Using VASP, the formation energies of 16 crystals of two elements were calculated with RPA@r2SCAN. The results are set out in the table below. Before these calculations, the structures were relaxed with r2SCAN. Note the difference in kind: the mean atomic mass comes from the formula, not from the calculations.

```
crystal	structure	formation energy (eV/atom)	mean atomic mass (u)
YP	CsCl type	-1.23	59.94
IrRu	R-3m	-0.04	146.64
BAs	zinc blende	-0.16	42.87
Cu3Sn	Fm-3m	-0.02	77.34
LiO	rock salt	-1.10	11.47
Ge3Sn	P-4m2	0.05	84.15
VMo	Cmmm	-0.08	73.45
Pd4Mo	I4/m	-0.12	104.33
TiSe2	rutile	-1.05	68.60
RuW	Imma	0.26	142.45
TiS	NiAs type	-1.62	39.96
TiAl3	I4/mmm	-0.40	32.20
Ti3N2	R-3m	-1.51	34.32
TaN	WC type	-1.26	97.48
NbGe2	I4/mmm	-0.28	79.39
VO2	rutile	-2.44	27.65
```

Crystals with a higher formation energy mostly have a higher mean atomic mass as well. Compare BAs with TaN. The formation energy of BAs is −0.16 eV/atom, that of TaN −1.26 eV/atom, and yet the mean atomic mass of BAs (42.87 u) is lower than that of TaN (97.48 u). Looking down the column for formation energy, we find the highest value for RuW (0.26 eV/atom) and the lowest for VO2 (−2.44 eV/atom).